Calculated volume per atom and lattice parameter c of crystals of the NiAs type

The table lists the volume per atom and lattice parameter c of 11 crystals of the NiAs type, calculated with PET-OMAD-S in UPET. Unlike the other columns, the mean atomic mass comes from the formula, not from the calculations.

| crystal | mean atomic mass (u) | volume per atom (Å³) | c (Å) |
|---|---|---|---|
| BP | 21 | 10.15 | 4.993 |
| AlCu | 45 | 15.08 | 4.799 |
| ZnS | 49 | 16.01 | 5.796 |
| SnC | 65 | 13.89 | 5.820 |
| CoAs | 67 | 13.30 | 4.954 |
| PdSi | 67 | 15.38 | 5.405 |
| CdS | 72 | 20.03 | 6.369 |
| CdAs | 94 | 22.07 | 5.916 |
| AsTe | 101 | 24.75 | 7.618 |
| HgS | 116 | 20.82 | 6.531 |
| LuTe | 151 | 26.52 | 7.908 |

Crystals with a larger volume per atom mostly have a larger lattice parameter c. The tendency does not hold for AlCu against BP. With a volume per atom of 15.08 Å³ against 10.15 Å³, AlCu still has a lattice parameter c of 4.799 Å, which is smaller than the 4.993 Å of BP. Compare PdSi with SnC as well. The volume per atom of PdSi is larger (15.38 Å³ versus 13.89 Å³), while its lattice parameter c is smaller (5.405 Å versus 5.820 Å), which is another exception. The volume per atom grows at every step along ZnS 16.01 Å³, CdS 20.03 Å³, HgS 20.82 Å³, where one element moves down its group. At 26.52 Å³, the volume per atom of LuTe is the largest. At 10.15 Å³, that of BP is the smallest.